Table 1 gives calculated values of lattice parameter a, band gap, transverse speed of sound and density for 13 crystals of space group Pm-3m that contain oxygen. The calculations used r2SCAN and were run in the unnamed code.

```
crystal,a (Å),band gap (eV),transverse speed of sound (km/s),density (g/cm³)
VO,3.8922,0.000,5.4,5.7
V4N3O,4.1138,0.000,4.5,6.2
WO,4.1163,0.000,2.9,14.3
TaO,4.2085,0.000,3.7,13.2
NbO,4.2181,0.000,4.7,7.2
Mg3ZnO4,4.2228,3.050,5.2,4.5
MgZn3O4,4.2539,1.878,3.8,6.1
Ca3TaO4,4.6475,0.000,3.8,6.0
Ca3VO4,4.6706,2.524,4.8,3.8
Cd4SO3,4.9183,0.382,2.6,7.4
CeZr3O8,5.1772,2.415,4.0,6.5
Cd4S3O,5.2978,0.186,2.5,6.3
Ce3ZrO8,5.3516,2.171,3.5,6.9
```

Where the density is higher, the transverse speed of sound is usually lower. A counterexample is found in TaO and Cd4S3O. With 13.2 g/cm³ against 6.3 g/cm³, TaO has the higher density. With 3.7 km/s against 2.5 km/s, its transverse speed of sound is still higher than that of Cd4S3O. With 6.2 g/cm³ and 6.3 g/cm³, the densities of V4N3O and Cd4S3O are close. Their transverse speeds of sound of 4.5 km/s and 2.5 km/s are not.